# A table of mean nearest-neighbour distance and density for crystals of two elements

The following table gives calculated values for the mean nearest-neighbour distance and density of 12 crystals of two elements. The calculations were carried out in the chgnet package with CHGNet 0.3.0. The column of mean atomic masses requires no calculation of this kind, since it is determined by the formula alone.

| crystal | structure | mean atomic mass (u) | mean nearest-neighbour distance (Å) | density (g/cm³) |
|---|---|---|---|---|
| WO3 | ReO3 type | 58.0 | 1.9327 | 6.67 |
| CO2 | Pccn | 14.7 | 1.3829 | 2.95 |
| HfO2 | fluorite | 70.2 | 2.1961 | 10.72 |
| WP | I4_1md | 107.4 | 2.4531 | 12.33 |
| Si7Sn | Amm2 | 39.4 | 2.4003 | 2.95 |
| Nb2Mo5 | Fmmm | 95.1 | 2.7380 | 9.56 |
| PtW | Pmma | 189.5 | 2.7199 | 20.19 |
| K3Sb | P6_3/mmc | 59.8 | 3.5376 | 2.26 |
| AlSb | P4/mmm | 74.4 | 3.1145 | 5.41 |
| WP2 | Cmc2_1 | 81.9 | 2.3128 | 9.03 |
| Fe3Ni | Cu3Au type | 56.6 | 2.5330 | 8.17 |
| CsO | Immm | 74.5 | 2.2543 | 4.53 |

Broadly speaking, the density increases with the mean atomic mass in this set, so that a higher mean atomic mass generally means a higher density. Not every crystal fits this picture. For CsO the mean atomic mass is 74.5 u, which is higher than the 56.6 u of Fe3Ni, but for Fe3Ni the density is 8.17 g/cm³, and that of CsO, 4.53 g/cm³, is lower. At first sight one might expect CsO, with its heavier atoms, to be the denser crystal. It is not, because each atom occupies more space: 27.3 Å³ for CsO against 11.5 Å³ for Fe3Ni. Since density is mean atomic mass over volume per atom, this difference in volume decides the comparison. The 4 crystals that contain tungsten have a mean density of 12.05 g/cm³, while the others have a mean of 5.82 g/cm³.